## Calculated density and volume per atom of crystals of space group Pm-3m that contain nitrogen

I ran r2SCAN calculations in GPAW for 8 crystals of space group Pm-3m that contain nitrogen, and the table below gives the density and volume per atom that came out of them. The mean atomic mass follows from the formula of each crystal and is not one of the calculated results.

| crystal | density (g/cm³) | mean atomic mass (u) | volume per atom (Å³) |
|---|---|---|---|
| ScAl3N4 | 4.096 | 22.74 | 9.22 |
| GaAl3N4 | 4.971 | 25.84 | 8.63 |
| Al4AsN3 | 4.253 | 28.11 | 10.97 |
| Ti3VN4 | 5.509 | 31.32 | 9.44 |
| Ga3AlN4 | 6.586 | 36.52 | 9.21 |
| Hf3TiN4 | 11.855 | 79.92 | 11.19 |
| Ta4CN3 | 15.004 | 97.23 | 10.76 |
| Ba3BiN | 6.082 | 127.00 | 34.67 |

The mean atomic mass and the density broadly go together here, so that a higher mean atomic mass usually comes with a higher density. Ba3BiN and Hf3TiN4 go against the trend. With a mean atomic mass of 127.00 u, Ba3BiN lies above Hf3TiN4 at 79.92 u, while its density is lower, at 6.082 g/cm³ against 11.855 g/cm³. You might expect Ba3BiN to be denser than Hf3TiN4, given its heavier atoms. It is less dense because those atoms take up more room, 34.67 Å³ per atom against 11.19 Å³. As density is the mean atomic mass divided by the volume per atom, the volume difference outweighs the mass difference. The 4 crystals that contain aluminium have a mean density of 4.976 g/cm³, while the others average 9.613 g/cm³.